### Density, formation energy and maximum zone-centre phonon frequency without LO shift of crystals of three elements

For 8 crystals of three elements, we calculated the density, formation energy and maximum zone-centre phonon frequency without LO shift using PET-MAD-S 1.6 as implemented in UPET 0.3.1, and the results are collected here.

\begin{tabular}{lrrrr}
\hline
crystal & structure & density (g/cm³) & formation energy (eV/atom) & max. phonon at Γ, no LO shift (cm⁻¹) \\
\hline
CaMgCl4 & P4/mmm & 2.47 & -2.2477 & 254.42 \\
Sc3GaP4 & Cm & 2.77 & -0.9519 & 356.75 \\
Cs4SeS4 & P-43m & 3.61 & -0.8833 & 275.31 \\
Cs4PCl & P-6m2 & 4.11 & -0.8960 & 147.59 \\
Y2Al3As2 & C2/m & 4.77 & -0.7535 & 282.78 \\
GaBSb2 & P3m1 & 5.81 & 0.2141 & 543.85 \\
Ga3SbN4 & P3m1 & 6.17 & -0.2070 & 680.01 \\
Si2Pb3C3 & Pm & 6.81 & 0.7821 & 1829.80 \\
\hline
\end{tabular}

As a general tendency, the formation energy is higher in crystals whose density is higher. Cs4PCl and Cs4SeS4 go against this trend: Cs4PCl has the higher density of the two (4.11 g/cm³ against 3.61 g/cm³), yet its formation energy is lower (-0.8960 eV/atom against -0.8833 eV/atom).